I calculated the formation energy, effective hole mass and effective electron mass of 9 crystals that contain zinc with PBE+D3, using CP2K 2026.2, and collected the results in the table below.

| crystal | structure | formation energy (eV/atom) | hole mass (mₑ) | electron mass (mₑ) |
|---|---|---|---|---|
| Ba3Zn3As2TeO14 | P321 | -1.80 | 3.941 | 0.5 |
| MgZnBr4 | Cmmm | -1.25 | 1.186 | 0.2 |
| MgZn2Se3 | Imm2 | -0.87 | 0.312 | 0.1 |
| Zn2SeS | P3m1 | -0.81 | 0.345 | 0.1 |
| Zn5PbS6 | P3m1 | -0.80 | 0.563 | 0.9 |
| Zn4TeSe2S | P3m1 | -0.67 | 0.250 | 0.1 |
| ZnCd4Se5 | Imm2 | -0.66 | 0.164 | 0.1 |
| Zn6Te2Se3S | C2 | -0.65 | 0.238 | 0.1 |
| ZnCd4Te5 | Imm2 | -0.54 | 0.144 | 0.1 |

I see a tendency for crystals with a higher formation energy to have a smaller effective hole mass, with some exceptions. This does not hold for Zn5PbS6 and MgZn2Se3: Zn5PbS6 has the higher formation energy of the two, -0.80 eV/atom against -0.87 eV/atom, and still the larger effective hole mass, 0.563 mₑ against 0.312 mₑ. Of all the crystals here, ZnCd4Te5 has the highest formation energy (-0.54 eV/atom) and Ba3Zn3As2TeO14 the lowest formation energy (-1.80 eV/atom).